Point defects in crystals that contain tin and their outward shift of the neighbours and maximum shift of a host atom

Each row of the table is one of 17 point defects in crystals that contain tin. The columns give the outward shift of the neighbours and maximum shift of a host atom. These are results of SevenNet-l3i5 calculations in SevenNet.

| crystal | crystal structure | defect | mean outward shift of neighbours (Å) | max. shift of a host atom (Å) |
|---|---|---|---|---|
| CdPt2Sn | P-6m2 | Sn-on-Cd antisite, cell of 32 atoms | -0.1 | 0.09 |
| MnSnO3 | R-3 | Mn-on-Sn antisite, cell of 40 atoms | -0.1 | 0.15 |
| Si4GeSn3 | P3m1 | Si vacancy (site 3 of 4), cell of 31 atoms | -0.5 | 2.01 |
| SnBiSbTe4 | – | Sn-on-Bi antisite, sheet, cell of 28 atoms | 0.0 | 0.24 |
| Si4Ge3Sn | Cm | Si vacancy (next to 1 Ge, 1 Si and 2 Sn), cell of 31 atoms | -0.3 | 0.45 |
| GeSnO4 | Cmmm | Ge vacancy, cell of 23 atoms | 0.2 | 0.29 |
| Hf2TiSnO8 | Immm | Ti-on-Hf antisite, cell of 24 atoms | -0.1 | 0.10 |
| MgSnN2 | R3m | N vacancy (next to 1 Mg and 3 Sn), cell of 27 atoms | 0.0 | 0.15 |
| Si5Ge6Sn | Pm | Ge vacancy (site 1 of 6), cell of 23 atoms | -0.3 | 0.43 |
| Si11Sn | R3 | Si vacancy (site 7 of 7), cell of 23 atoms | -0.2 | 0.36 |
| Li2CdGe2Sn | R3m | Li vacancy (10-fold site), cell of 23 atoms | 0.0 | 0.06 |
| Cu6GeSn | Pmm2 | Sn-on-Ge antisite, cell of 32 atoms | 0.1 | 0.09 |
| Si3Ge5Sn2 | Imm2 | Sn vacancy, cell of 29 atoms | -0.4 | 0.52 |
| GeSn | Pmma | Sn vacancy, cell of 31 atoms | -0.5 | 0.55 |
| LiRuSn4 | I4/mcm | Li-on-Ru antisite, cell of 24 atoms | 0.1 | 0.09 |
| SnSeS | – | S-on-Sn antisite (next to 2 S and 4 Se), sheet, cell of 36 atoms | -0.1 | 0.24 |
| Mg2SiSnN4 | C2 | Mg-on-Si antisite, cell of 32 atoms | 0.2 | 0.28 |

No crystal in the table has a maximum shift of a host atom above that of the Si vacancy in Si4GeSn3, which is 2.01 Å. No crystal has one below that of the Li vacancy in Li2CdGe2Sn, which is 0.06 Å. The outward shift of the neighbours and the maximum shift of a host atom tend to move in opposite directions. There may be exceptions. Not every pair follows the trend. For the Ge vacancy in GeSnO4, the outward shift of the neighbours is 0.2 Å and the maximum shift of a host atom is 0.29 Å. For the Sn-on-Cd antisite in CdPt2Sn, they are -0.1 Å and 0.09 Å. So the Ge vacancy in GeSnO4 has the larger outward shift of the neighbours but the larger maximum shift of a host atom. The Mg-on-Si antisite in Mg2SiSnN4 and the Ti-on-Hf antisite in Hf2TiSnO8 are another exception. The Mg-on-Si antisite in Mg2SiSnN4 has the larger outward shift of the neighbours, with 0.2 Å against -0.1 Å. Yet its maximum shift of a host atom of 0.28 Å is larger than that of the Ti-on-Hf antisite in Hf2TiSnO8, which is 0.10 Å. Split the table into two groups. The 6 crystals that contain silicon have a mean maximum shift of a host atom of 0.67 Å. The rest have a mean of 0.19 Å.